## Lattice parameter c and minimum direct gap across crystals with the wurtzite structure

Using the unnamed code and r2SCAN+SOC, the lattice parameter c and minimum direct gap were calculated for 7 crystals with the wurtzite structure, as listed in the table below.

| crystal | c (Å) | minimum direct gap (eV) |
|---|---|---|
| GeC | 5.301 | 3.29 |
| GaN | 5.184 | 2.35 |
| CdSe | 7.077 | 0.99 |
| AcN | 6.307 | 0.98 |
| AlN | 4.978 | 4.88 |
| BN | 4.208 | 8.99 |
| CdS | 6.764 | 1.62 |

The lattice parameter c mostly falls as the minimum direct gap rises. GeC and GaN go against this: GeC has a minimum direct gap of 3.29 eV and GaN one of 2.35 eV, but the lattice parameter c is 5.301 Å for GeC and 5.184 Å for GaN, so that of GeC is larger.